### Calculated ionisation energy, surface energy, minimum direct gap and electron affinity for films with (010) faces

GPAW 26.7.0 was used to calculate the ionisation energy, surface energy, minimum direct gap and electron affinity of 12 films with (010) faces with r2SCAN, and the results were entered in the table.

| crystal | crystal structure | film | ionisation energy (eV) | surface energy (J/m²) | minimum direct gap (eV) | electron affinity (eV) |
|---|---|---|---|---|---|---|
| Al3Sb2As(010) | Imm2 | 19.1 Å | 5.16 | 0.66 | 1.380 | 4.227 |
| AlIn2Sb3(010) | Imm2 | 13.6 Å | 4.82 | 0.47 | 1.164 | 3.754 |
| Cd3SeS2(010) | Imm2 | 12.6 Å | 6.03 | 0.46 | 1.654 | 4.380 |
| Al4AsP3(010) | Cm | 3.9 Å | 6.21 | 0.78 | 2.643 | 3.625 |
| V2O5(010) | Pmmn | 5.8 Å | 6.92 | 0.77 | 2.096 | 5.163 |
| SnSiO4(010) | P2_12_12 | 9.8 Å | 7.37 | 1.12 | 2.599 | 4.833 |
| BeCd4Te3Se2(010) | Cm | 8.6 Å | 5.78 | 0.28 | 2.005 | 3.776 |
| Al2GaAs3(010) | Imm2 | 6.1 Å | 5.45 | 0.92 | 0.989 | 4.791 |
| B4PN3(010) | Cm | 4.1 Å | 6.05 | 1.53 | 0.467 | 5.580 |
| HfTiS4(010) | Cmmm | 8.4 Å | 6.56 | 0.21 | 0.705 | 5.894 |
| BaSnS2(010) | P2_1/c | 12.5 Å | 4.02 | 0.25 | 2.359 | 1.719 |
| GaIn2SbAs2(010) | Imm2 | 19.3 Å | 4.76 | 0.60 | 0.657 | 4.101 |

The crystals with the larger electron affinity generally also had the higher ionisation energy. Compared with Al4AsP3(010), Al3Sb2As(010) had a larger electron affinity, 4.227 eV against 3.625 eV, but a lower ionisation energy, 5.16 eV against 6.21 eV, contrary to the tendency. With an electron affinity of 4.833 eV, SnSiO4(010) was close to Al2GaAs3(010) (4.791 eV), but its ionisation energy of 7.37 eV differed clearly from the 5.45 eV of Al2GaAs3(010).